For 13 crystals that contain aluminium, we calculated the mean nearest-neighbour distance, density and band gap with PBE+D2, using Quantum ESPRESSO 7.5. The results are given below.

```
crystal	mean nearest-neighbour distance (Å)	density (g/cm³)	band gap (eV)
AlNi (CsCl type)	2.4803	6.06	0.00
ScAl3 (Cu3Au type)	2.8983	3.04	0.00
AlFe (CsCl type)	2.4644	5.97	0.00
YSc2AlN4 (Pmmm)	2.1854	4.71	0.29
AlIn3N4 (P-43m)	2.0109	6.23	0.53
ScAlN2 (P4/mmm)	2.1584	4.11	0.74
YScAl2N4 (Pmmm)	2.1887	4.55	0.81
InAlN2 (R3m)	1.9579	5.38	0.83
YAl3N4 (Pmmm)	2.0810	4.60	1.69
AlCuO2 (P6_3/mmc)	1.8840	5.03	1.87
Al3InN4 (P-43m)	1.9470	4.45	2.45
AlN (wurtzite)	1.8976	3.22	4.13
AlN (rock salt)	2.0235	4.11	4.53
```

For the 4 crystals that contain scandium, the mean band gap is 0.46 eV. The remaining crystals average 1.78 eV. A larger band gap is, in most cases, accompanied by a smaller mean nearest-neighbour distance. The trend does not hold for AlN (rock salt) and AlCuO2. Although the band gap of AlN (rock salt) is larger (4.53 eV compared with 1.87 eV), its mean nearest-neighbour distance is larger, at 2.0235 Å against 1.8840 Å.